Table of maximum gap near the Fermi level and maximum atomic spin moment for point defects in crystals that contain lithium

In this round I calculated maximum gap near the Fermi level and maximum atomic spin moment for 8 point defects in crystals that contain lithium using CP2K with PBE, and I list the values here. All structures were relaxed beforehand with r2SCAN, and I kept them fixed for the calculations reported here.

```
crystal          crystal structure                                             defect  max. gap near the Fermi level (eV)  max. spin moment of an atom (μB)
Li4Nb3Mn3Te2O16                 Cm  Mn-on-Li antisite (site 4 of 4), cell of 28 atoms                               0.584                             4.951
Li6VCl8                      Fm-3m         Cl vacancy (5-fold site), cell of 29 atoms                               2.979                             3.748
LiTaO3                         R3c                       Ta vacancy, cell of 39 atoms                               2.278                             1.094
LiCl                     rock salt                         Mg-doped, cell of 54 atoms                               4.979                             0.965
Li3PS4                       I-42m                  P-on-S antisite, cell of 32 atoms                               1.650                             0.807
LiC                           Immm            far pair of B dopants, cell of 32 atoms                               1.558                             0.597
Li2GeO3                     Cmc2_1                         Al-doped, cell of 36 atoms                               3.541                             0.459
Li3AlH6                        R-3                         Ge-doped, cell of 40 atoms                               1.855                             0.074
```

The maximum gap near the Fermi level ranges from 0.584 eV for the Mn-on-Li antisite in Li4Nb3Mn3Te2O16 to 4.979 eV for Mg-doped LiCl. The values of maximum atomic spin moment do not follow the maximum gap near the Fermi level in any obvious way.